# Results for crystals of three elements: volume per atom, Debye temperature and density

The volume per atom, Debye temperature and density in the following table are calculated values. They were obtained with PBEsol+D3 in SIESTA for 7 crystals of three elements.

| crystal | structure | volume per atom (Å³) | elastic Debye temperature (K) | density (g/cm³) |
|---|---|---|---|---|
| Cd4TeSe3 | P-43m | 28.95 | 168.1 | 5.837 |
| GaTlSe2 | I4/mcm | 25.12 | 188.9 | 7.140 |
| AlTlSe2 | I4/mcm | 25.07 | 197.6 | 6.447 |
| KPbF3 | cubic perovskite | 21.20 | 201.3 | 4.751 |
| Ag2SiF6 | Fm-3m | 12.00 | 265.0 | 5.502 |
| K3NaH4 | Pm-3m | 19.81 | 342.7 | 1.512 |
| KNaH2 | P4/mmm | 17.94 | 386.7 | 1.483 |

Of all crystals in the table, KNaH2 has the highest Debye temperature (386.7 K), and Cd4TeSe3 has the lowest Debye temperature (168.1 K). Crystals with a larger volume per atom tend to have a lower Debye temperature. K3NaH4 and Ag2SiF6 go against this tendency. The volume per atom is 19.81 Å³ for K3NaH4 and 12.00 Å³ for Ag2SiF6, so it is larger for K3NaH4, but the Debye temperature of K3NaH4 is higher: 342.7 K compared with 265.0 K.